For 16 crystals of three elements, the densities of states near the Fermi level were calculated with r2SCAN. The program used was the unnamed code. The table below shows the results. The crystal structures were relaxed beforehand with a different method, PBEsol. The mean atomic mass follows from the chemical formula alone, so it is not a calculated result.

| crystal | structure | mean atomic mass (u) | DOS within 0.2 eV of the Fermi level (states/eV per atom) |
|---|---|---|---|
| GaRu6Sn | P-6m2 | 99.36 | 0.91 |
| MgNi3C | Pm-3m | 42.48 | 0.84 |
| Co2NiMo2 | I4/mmm | 73.69 | 0.83 |
| HfCoB2 | I-4m2 | 64.76 | 0.67 |
| LaCdPd | P-62m | 119.25 | 0.64 |
| TaCo2Rh | P4/mmm | 100.43 | 0.64 |
| CaMnBi2 | P4/nmm | 128.24 | 0.57 |
| Fe3CoPd3 | I4mm | 77.96 | 0.50 |
| TaNF | Cmmm | 71.32 | 0.38 |
| Hf2TiSe6 | Immm | 97.63 | 0.36 |
| FeCoB2 | I-4m2 | 34.10 | 0.31 |
| Ti5Al2C3 | R-3m | 32.93 | 0.31 |
| K2Mg3Ga3 | R3m | 45.03 | 0.27 |
| InAgSe2 | P4/nmm | 95.16 | 0.27 |
| ZnSnTe2 | Cm | 109.82 | 0.21 |
| TiWO5 | Amm2 | 44.53 | 0.05 |

For these crystals, the density of states near the Fermi level and the mean atomic mass are not related in any obvious way. Of all crystals in the table, GaRu6Sn has the highest density of states near the Fermi level and TiWO5 the lowest.